Listed below are the maximum zone-centre phonon frequency without LO shift and minimum optical phonon frequency of 13 crystals that contain carbon, as calculated with PET-OMat-S in UPET 0.3.1.

```
crystal     structure  max. phonon at Γ, no LO shift (cm⁻¹)  min. optical phonon at Γ (cm⁻¹)
Ta7NbC8          C2/m                                   652                               81
ZrHf4C5        I4/mmm                                   600                               87
Si4Ge5Pb2C       P3m1                                   696                               15
HfVMoC2           R3m                                   651                              106
Si4C              R3m                                   733                               85
Ta3Nb2C5         R-3m                                   637                               78
ZrWC             P3m1                                   610                              142
Mg3NiC4          Immm                                  1408                              151
Si2SnC5          P3m1                                   966                               76
HfTaCN           P3m1                                   616                               98
Nb2VCN2        I4/mmm                                   777                               60
Si7GeC6          Imm2                                   852                              117
Ga3InC3         P-6m2                                   608                               77
```

The highest maximum zone-centre phonon frequency without LO shift in the table belongs to Mg3NiC4, at 1408 cm⁻¹, and the lowest to ZrHf4C5, at 600 cm⁻¹. Sorting the entries by maximum zone-centre phonon frequency without LO shift does not put them in any recognisable order of minimum optical phonon frequency. With maximum zone-centre phonon frequency without LO shift values of 610 cm⁻¹ and 608 cm⁻¹, ZrWC and Ga3InC3 are almost alike in this respect. Their minimum optical phonon frequency, however, differs clearly, at 142 cm⁻¹ and 77 cm⁻¹.